### The electron affinity, surface energy and minimum direct gap of films with (010) faces

The following table gives the electron affinity, surface energy and minimum direct gap of 7 films with (010) faces. Every value in it was calculated with PBE in the unnamed plane-wave code.

```
crystal          crystal structure    film  electron affinity (eV)  surface energy (J/m²)  minimum direct gap (eV)
AlGaIn2P4(010)                  Cm   8.1 Å                    4.00                   0.66                    1.629
TiO2(010)                     Pbca   4.6 Å                    4.71                   0.59                    3.397
MgGeP2(010)                 Pna2_1   4.1 Å                    4.14                   0.53                    1.587
YTaO4(010)                    P2/c   5.5 Å                    2.90                   0.52                    4.731
Ge2BiSbTe5(010)                 Cm  12.3 Å                    4.02                   0.11                    0.659
CdHg4TeSe4(010)               Imm2   4.5 Å                    4.26                   0.10                    1.022
SnPb4Te2S3(010)               I4mm  12.5 Å                    3.48                   0.04                    0.485
```

I find the highest surface energy for AlGaIn2P4(010), at 0.66 J/m², and the lowest for SnPb4Te2S3(010), at 0.04 J/m². Where the surface energy is higher, the minimum direct gap is mostly larger as well. Not every pair fits. For AlGaIn2P4(010) and YTaO4(010) the surface energy is 0.66 J/m² and 0.52 J/m², the minimum direct gap 1.629 eV and 4.731 eV, so AlGaIn2P4(010) has the smaller minimum direct gap in spite of its higher surface energy. If I average the surface energy over the 3 crystals that contain tellurium, I get 0.08 J/m². For the rest the mean is 0.57 J/m².